Crystals that contain germanium: calculated elastic constant C33, elastic constant C13 and shear modulus

Here we look at 13 crystals that contain germanium. Their elastic constant C33, elastic constant C13 and shear modulus, as listed below, are results of calculations with PET-OMat-S, performed in UPET.

```
crystal     structure  C33 (GPa)  C13 (GPa)  shear modulus (GPa)
Hf2SiGeO8       I-4m2      444.3      140.3                 95.0
CoW2Si3Ge3       I4mm      374.2      100.2                 72.0
RuMoSi3Ge        P4mm      352.7      105.4                 58.4
Si3GeSn2C4       P3m1      302.5       67.4                 82.9
ZnBeGe2N4         I-4      276.5      126.1                114.4
Mn6ZnGeC2      P4/mmm      261.6       59.9                 74.1
YbNi2SiGe        I4mm      208.8      110.5                 52.7
NiPtGe           P3m1      136.4      116.3                 36.0
GeSn5N8           I-4      120.3       72.2                 45.0
Ge13Pb3          P3m1       93.0       26.0                 25.1
CaMgSi2Ge2        R3m       88.6       27.6                 32.2
ZnAu2GeTe4        I-4       56.4       37.0                 17.6
GePbTeS           R3m       31.5       20.2                 16.2
```

When we compare elastic constant C33 and shear modulus, we find that the two tend to rise together: a higher elastic constant C33 mostly goes with a higher shear modulus. The tendency does not hold for every pair. Compare CoW2Si3Ge3 and ZnBeGe2N4: CoW2Si3Ge3 has the higher elastic constant C33 (374.2 GPa against 276.5 GPa), while its shear modulus is lower (72.0 GPa against 114.4 GPa). It should be kept in mind that such calculations cannot show whether every one of these crystals can be made, and some of them exist only on paper.